# Tabulated Poisson's ratio, longitudinal speed of sound and formation energy for crystals of space group Amm2 that contain tellurium

In the table that follows, 12 crystals of space group Amm2 that contain tellurium are listed together with their Poisson's ratio, longitudinal speed of sound and formation energy, as calculated with PET-OMat-S in UPET.

| crystal | Poisson's ratio | longitudinal speed of sound (km/s) | formation energy (eV/atom) |
|---|---|---|---|
| Hg4TeSeS2 | 0.3569 | 2.85 | −0.13 |
| Fe8Te6SeS | 0.2331 | 2.90 | −0.13 |
| MgCdHg2Te3S | 0.3350 | 3.03 | −0.42 |
| ZnCdCu4Pb2Te8 | 0.3553 | 3.11 | −0.19 |
| NbVTe5 | 0.3385 | 3.26 | −0.05 |
| Cd3HgTeSeS2 | 0.3586 | 3.31 | −0.45 |
| Cd4TeSeS2 | 0.3536 | 3.54 | −0.57 |
| Mg2Cd2TeSeS2 | 0.3444 | 4.03 | −0.89 |
| Mg7ZnTe2Se6 | 0.3317 | 4.23 | −1.07 |
| ScZr5GaTe2 | 0.2932 | 4.88 | −0.62 |
| Sc5ZrGaTe2 | 0.2732 | 4.92 | −0.70 |
| Sc2Zr4GaTe2 | 0.2816 | 4.95 | −0.63 |

The highest formation energy in the table is found for NbVTe5 (−0.05 eV/atom), and the lowest formation energy for Mg7ZnTe2Se6 (−1.07 eV/atom). In general, a higher formation energy is accompanied by a lower longitudinal speed of sound, although the relation is not strict.

Comparison of Sc2Zr4GaTe2 with Mg7ZnTe2Se6 shows a departure from this pattern. The formation energy of Sc2Zr4GaTe2 is higher (−0.63 eV/atom compared with −1.07 eV/atom), whereas its longitudinal speed of sound is higher (4.95 km/s compared with 4.23 km/s). A similar exception is presented by NbVTe5 relative to MgCdHg2Te3S. The formation energy of NbVTe5 is higher (−0.05 eV/atom against −0.42 eV/atom), while its longitudinal speed of sound is higher, with 3.26 km/s compared with 3.03 km/s. Averaged over the 3 crystals that contain magnesium, the formation energy amounts to −0.79 eV/atom. For the rest of the table the corresponding mean is −0.39 eV/atom.